## Density, mean nearest-neighbour distance and minimum direct gap for a set of crystals that contain silicon

The density, mean nearest-neighbour distance and minimum direct gap of 11 crystals that contain silicon were obtained from vdW-DF-cx calculations run in SIESTA, and the results are tabulated here. The mean atomic mass was obtained from the formula of each crystal, not from the calculations.

```
crystal          structure  density (g/cm³)  mean nearest-neighbour distance (Å)  mean atomic mass (u)  minimum direct gap (eV)
CrSi2               P6_222              5.1                               2.4679                  36.1                     0.52
Mg2Si         antifluorite              2.0                               2.7674                  25.6                     1.95
SiSe2                 Ibam              3.7                               2.3243                  62.0                     1.82
ZrPtSi        half-Heusler              9.2                               2.6410                 104.8                     1.84
SnSiO4              P2_1/c              5.8                               1.8365                  35.1                     1.56
Si3N4               P6_3/m              3.1                               1.7459                  20.0                     4.31
SiSn              wurtzite              4.4                               2.6164                  73.4                     0.18
TiPtSi        half-Heusler              8.9                               2.5421                  90.3                     1.77
HfSiO4            I4_1/amd              6.9                               1.7194                  45.1                     5.66
Zn4Si2GeSnN8            P1              5.6                               1.8674                  38.8                     1.94
NaSi                  C2/c              1.8                               2.6882                  25.5                     1.20
```

- The density ranged from 1.8 g/cm³ for NaSi to 9.2 g/cm³ for ZrPtSi.
- Crystals with a higher density mostly had a higher mean atomic mass as well.
- One counterexample was SnSiO4, whose density of 5.8 g/cm³ was higher than that of SiSe2, at 3.7 g/cm³. Its mean atomic mass, 35.1 u, was nevertheless lower than the 62.0 u found for SiSe2.
- The atoms of SiSe2 were heavier than those of SnSiO4, yet SiSe2 was the less dense crystal. The reason was its larger volume per atom, 27.96 Å³ compared with 10.09 Å³.